Ionisation energy, electron affinity and minimum direct gap in a set of films that contain silicon

The ionisation energy, electron affinity and minimum direct gap shown here for 7 films that contain silicon were obtained by calculation, with PBEsol as the method and SIESTA as the program. The structures used here were not relaxed with the same method. They had been relaxed earlier with r2SCAN.

```
crystal         crystal structure             film  ionisation energy (eV)  electron affinity (eV)  minimum direct gap (eV)
Si3C(11-20)                  P3m1            6.7 Å                     4.6                    4.42                      0.5
Si2Ge3Sn(100)              Pmn2_1  6.1 Å, H-capped                     4.6                    3.12                      1.5
Cu2SiTe3(100)                Imm2            4.2 Å                     4.7                    3.79                      0.9
SiC(11-20)               wurtzite  7.7 Å, H-capped                     5.1                    2.21                      2.9
ZrSiGe2O8(100)               Cmmm            9.3 Å                     6.9                    5.92                      1.0
ZrSiO4(110)              I4_1/amd            7.0 Å                     7.7                    3.70                      4.1
SiO2(010)                      Cc            4.4 Å                     8.4                    2.73                      5.7
```

The largest minimum direct gap in the table belongs to SiO2(010), at 5.7 eV, and the smallest to Si3C(11-20), at 0.5 eV. On the whole, crystals with a higher ionisation energy also have a larger minimum direct gap, though the pattern is not without exceptions. Cu2SiTe3(100) does not fit this tendency: its ionisation energy is higher than that of Si2Ge3Sn(100) (4.7 eV against 4.6 eV), yet its minimum direct gap is smaller (0.9 eV against 1.5 eV). The mean minimum direct gap is 3.6 eV for the 3 crystals that contain oxygen and 1.4 eV for all the others.